Using HSE06 in the unnamed plane-wave code, the minimum direct gaps were calculated for 11 crystals with the wurtzite structure, and these values make up the table below. For the structures, I used geometries that had been relaxed earlier with PBEsol. Unlike the other columns, the mean atomic mass was not calculated but taken from the formula of each crystal.

| crystal | mean atomic mass (u) | minimum direct gap (eV) |
|---|---|---|
| InAs | 94.87 | 0.498 |
| InN | 64.41 | 0.697 |
| CdO | 64.20 | 1.112 |
| GaAs | 72.32 | 1.271 |
| CdSe | 95.69 | 1.634 |
| CdTe | 120.00 | 1.699 |
| CdS | 72.23 | 2.274 |
| AlAs | 50.95 | 2.522 |
| AlP | 28.98 | 3.242 |
| AlN | 20.49 | 5.537 |
| BN | 12.41 | 9.956 |

In most cases, the crystals with a higher mean atomic mass are the ones whose minimum direct gap is smaller, so the two properties tend to change in opposite directions. CdTe does not follow this trend, however: its mean atomic mass is higher than that of InN (120.00 u against 64.41 u), yet its minimum direct gap, 1.699 eV, is larger than the 0.697 eV of InN. If the table is split into the 3 crystals that contain nitrogen and the others, the mean minimum direct gap is 5.397 eV for the first group and 1.781 eV for the second. The minimum direct gap ranges from 0.498 eV for InAs, which has the smallest minimum direct gap, up to 9.956 eV for BN, which has the largest minimum direct gap.